### Calculated mean nearest-neighbour distance and formation energy for a set of crystals that contain niobium

Below are 8 crystals that contain niobium with their mean nearest-neighbour distance and formation energy. The values were calculated with PBEsol, using Quantum ESPRESSO. Unlike the other columns, the mean atomic mass follows directly from the formula.

```
crystal     structure  mean nearest-neighbour distance (Å)  formation energy (eV/atom)  mean atomic mass (u)
TaNbSe5          P2/m                                 2.43                      -0.365                    96
Cs2NbCuSe4       Fddd                                 2.72                      -0.971                    92
Nb3Si           Pm-3n                                 2.61                      -0.420                    77
Ca2TiNbSe6      P-3m1                                 2.67                      -1.159                    69
HfTiNbN3         Imm2                                 2.16                      -1.710                    60
Zr2NbN3         P-3m1                                 2.24                      -1.721                    53
Zr4Nb2C3N3       P3m1                                 2.26                      -1.317                    52
LiNbF3           R-3c                                 1.93                      -2.058                    31
```

On the whole, the mean nearest-neighbour distance is larger where the formation energy is higher. TaNbSe5 and Cs2NbCuSe4 go against this. The formation energy of TaNbSe5 is higher (-0.365 eV/atom against -0.971 eV/atom), but its mean nearest-neighbour distance is smaller (2.43 Å against 2.72 Å). Of the crystals in the table, Cs2NbCuSe4 has the largest mean nearest-neighbour distance, 2.72 Å, and LiNbF3 the smallest mean nearest-neighbour distance, 1.93 Å.